The band gap and lattice parameter c listed here for 9 crystals of space group Pmn2_1 that contain oxygen are calculated values (r2SCAN+rVV10, VASP 6.6.1).

```
crystal,band gap (eV),c (Å)
AlHO2,6.981,4.693
HfSnO4,3.098,4.783
InHO2,2.573,5.286
MgZnO2,2.345,5.152
PbO,2.034,3.545
WMoO6,1.649,3.833
SnO,1.632,3.953
GeSnO2,1.458,4.490
CdSnO2,0.560,3.352
```

Crystals with a larger lattice parameter c tend to have a larger band gap. An exception: GeSnO2 has a larger lattice parameter c than PbO (4.490 Å against 3.545 Å), yet its band gap is smaller (1.458 eV against 2.034 eV).

The same deviation occurs for InHO2 and AlHO2. With 5.286 Å against 4.693 Å, InHO2 has the larger lattice parameter c, yet its band gap of 2.573 eV is smaller than the 6.981 eV of AlHO2. The band gap ranges from 0.560 eV for CdSnO2 to 6.981 eV for AlHO2.